## Crystals of two elements, calculated band gaps

This table holds calculated band gaps for 11 crystals of two elements. The calculations used r2SCAN+D4 and were run in the unnamed plane-wave code. Mean atomic mass comes from the chemical formula, not from the calculations.

```
crystal          mean atomic mass (u)  band gap (eV)
AlH3 (R-3c)                       7.5            3.1
CrCl2 (Pnnm)                     41.0            0.9
ZrC (rock salt)                  51.6            0.0
SrO (CsCl type)                  51.8            3.3
NbP (I4_1md)                     61.9            0.0
GaSe (P-6m2)                     74.3            1.5
WS2 (R3m)                        82.7            1.2
InAs (Fm-3m)                     94.9            0.0
SnSe (Fm-3m)                     98.8            0.4
NiI2 (R-3m)                     104.2            1.0
WSe2 (R3m)                      113.9            1.2
```

For these crystals, the mean atomic mass and the band gap appear unrelated. ZrC and SrO are close in mean atomic mass (51.6 u, 51.8 u) but not in band gap (0.0 eV, 3.3 eV).